Calculations with rSCAN in GPAW gave the distance to the site's neighbours and change in volume per atom of the 15 point defects in crystals that contain silicon shown below.

```
crystal     crystal structure                                           defect  mean distance to neighbours (Å)  change in volume (%)
Si5Ge3                  P-43m                                           20% In                             2.54                  8.33
NiSi2                fluorite                                           25% Zn                             2.48                  7.34
Si3GeC2                Cmc2_1                       As-doped, cell of 24 atoms                             2.32                  6.23
SiGe              zinc blende                                           25% Au                             2.49                  3.45
TiNiSi2                Pmn2_1                                           25% Hf                             2.78                  2.45
VCoSi            half-Heusler                                           25% Ti                             2.40                  2.06
Si                    diamond                                         6.25% Al                             2.41                  1.72
NbSi2                  P6_222                                         16.7% As                             2.88                  1.71
Co2PdPtSi2              P-4m2                                           25% Cu                             2.38                  1.54
PtSi                     Pnma                                           25% Zn                             2.68                  0.31
Si5Ge7                   P3m1                                            20% P                             2.39                  0.09
CoSi                       R3  25% Fe, +1.6% biaxial strain in the (111) plane                             2.52                  0.02
W4Si5Ge3                 Amm2                                           25% Mo                             2.64                 -0.06
ZrHfTa2Si4               Pmm2    25% Nb, +2% biaxial strain in the (001) plane                             2.87                 -0.25
Si3Ge3Sn2                  Cm                                           25% Ga                             2.45                 -2.75
```

Within this set, the change in volume per atom does not follow the distance to the site's neighbours in any recognizable way. At the two ends of the range in change in volume per atom stand Si5Ge3 with 20% In, with 8.33 %, and Si3Ge3Sn2 with 25% Ga, with -2.75 %. The distance to the site's neighbours hardly separates Si5Ge3 with 20% In (2.54 Å) from CoSi with 25% Fe (2.52 Å). Their changes in volume per atom, 8.33 % and 0.02 %, differ distinctly.